Here we look at 14 crystals of four elements. Their maximum zone-centre phonon frequency without LO shift, Poisson's ratio and shear modulus were calculated with MACE-MPA-0 in MACE 0.3.16 and are given in the table. The mean atomic mass in the table is not a result of the calculations. It follows directly from the formula.

```
crystal     structure  mean atomic mass (u)  max. phonon at Γ, no LO shift (cm⁻¹)  Poisson's ratio  shear modulus (GPa)
NiPdRu2Si4         Pm                    60                                 375.6            0.283                87.24
AlIn5As2P4       P3m1                    73                                 398.3            0.313                27.12
MgZnAl4Te8      F-43m                    87                                 295.3            0.338                17.36
ZrTaSiC           R3m                    78                                 437.8            0.332                49.16
LaYRu4As4        C2/m                    93                                 253.3            0.306                55.64
HfTiSn2O8         P-1                    49                                 745.8            0.294                91.29
Al3NiCuRh        Amm2                    51                                 351.9            0.327                57.38
LaMgNO         P4/mmm                    48                                 471.0            0.255                58.62
GaInCu2O4        C2/m                    47                                 610.7            0.344                44.05
Ta2V2CN3         C2/m                    65                                 714.2            0.257               136.30
FeCo3Ni3Pd       P4mm                    64                                 234.9            0.292                90.97
Ba3HfTi2O9       Cmm2                    55                                 745.1            0.243                80.67
ZrTi2MoSi4       C2/m                    49                                 391.3            0.320                57.02
ZrIr2MoSi2     Pmn2_1                   105                                 355.1            0.313                97.39
```

Crystals with a higher Poisson's ratio mostly have a lower shear modulus. The tendency does not hold everywhere. Compare ZrIr2MoSi2 and LaMgNO: the Poisson's ratio is 0.313 for ZrIr2MoSi2 and 0.255 for LaMgNO, while the shear modulus is 97.39 GPa for ZrIr2MoSi2 and 58.62 GPa for LaMgNO, so the shear modulus of ZrIr2MoSi2 is higher. Averaged over the 3 crystals that contain aluminium, the Poisson's ratio is 0.326. For the rest it is 0.294.